Mean nearest-neighbour distance and surface energy for a set of films that contain lanthanum

The table below lists the mean nearest-neighbour distance and surface energy of 8 films that contain lanthanum, all calculated with PET-OMat-S+D3(BJ) in UPET.

| crystal | crystal structure | film | mean nearest-neighbour distance (Å) | surface energy (J/m²) |
|---|---|---|---|---|
| LaCl3(0001) | P6_3/m | 6.6 Å | 2.791 | 0.5 |
| NaLaTe2(10-10) | R-3m | 4.0 Å | 3.015 | 0.7 |
| La2ZnP2Te(11-20) | P-6m2 | 9.2 Å | 2.564 | 0.7 |
| Na2LaLuS4(010) | C2/m | 10.1 Å | 2.693 | 1.0 |
| LaAsTe(010) | Pnma | 8.3 Å | 2.814 | 1.1 |
| LaGdO3(11-20) | P3m1 | 5.7 Å | 2.218 | 1.4 |
| LaLuO3(11-20) | P3m1 | 5.6 Å | 2.167 | 1.4 |
| LaAlO3(100) | I4/mcm | 10.8 Å | 1.976 | 1.6 |

Of the crystals listed, LaAlO3(100) has the highest surface energy, 1.6 J/m², and LaCl3(0001) the lowest, 0.5 J/m². As a rule, though not always, a crystal with a larger mean nearest-neighbour distance has a lower surface energy. LaAsTe(010) and La2ZnP2Te(11-20) go against this trend. LaAsTe(010) has the larger mean nearest-neighbour distance of the two (2.814 Å against 2.564 Å), yet its surface energy, 1.1 J/m², is higher than that of La2ZnP2Te(11-20), 0.7 J/m².